The table below lists the density of states near the Fermi level, change in volume per atom and distance to the site's neighbours of 8 point defects in crystals that contain tungsten, all calculated with r2SCAN in VASP 6.6.1.

| crystal | crystal structure | defect | DOS within 0.4 eV of the Fermi level (states/eV per atom) | change in volume (%) | mean distance to neighbours (Å) |
|---|---|---|---|---|---|
| PtWMo2 | Amm2 | Ta-doped, cell of 32 atoms | 0.79 | 0.47 | 2.837 |
| Ti2W5 | Fmmm | 25% Zr | 0.77 | 1.97 | 2.816 |
| WSiGe | C2/m | Ga-doped, cell of 36 atoms | 0.17 | 0.42 | 2.690 |
| NbWSi4 | C2/m | 12.5% Ga | 0.28 | 1.69 | 2.677 |
| FeW3 | Fm-3m | Cu-doped, cell of 32 atoms | 0.61 | -1.17 | 2.657 |
| W2MoSi6 | Fmmm | Ge-doped, cell of 27 atoms | 0.10 | 0.67 | 2.642 |
| W3MoSi8 | Cmmm | Fe-doped, cell of 36 atoms | 0.10 | -0.68 | 2.578 |
| Ta3WN4 | P-6m2 | V-doped, cell of 32 atoms | 0.26 | -1.14 | 2.199 |

The crystals Cu-doped FeW3 and Ge-doped W2MoSi6 have nearly the same distance to the site's neighbours (2.657 Å and 2.642 Å) but clearly different densities of states near the Fermi level (0.61 states/eV per atom and 0.10 states/eV per atom). The distance to the site's neighbours and the density of states near the Fermi level tend to rise together: a larger distance to the site's neighbours mostly goes with a higher density of states near the Fermi level. One case running against this is Ga-doped WSiGe, whose distance to the site's neighbours (2.690 Å) exceeds that of Cu-doped FeW3 (2.657 Å) while its density of states near the Fermi level (0.17 states/eV per atom) is lower than that of Cu-doped FeW3 (0.61 states/eV per atom). Of the crystals in the table, 4 contain silicon. Their density of states near the Fermi level averages 0.16 states/eV per atom, against 0.61 states/eV per atom for the others.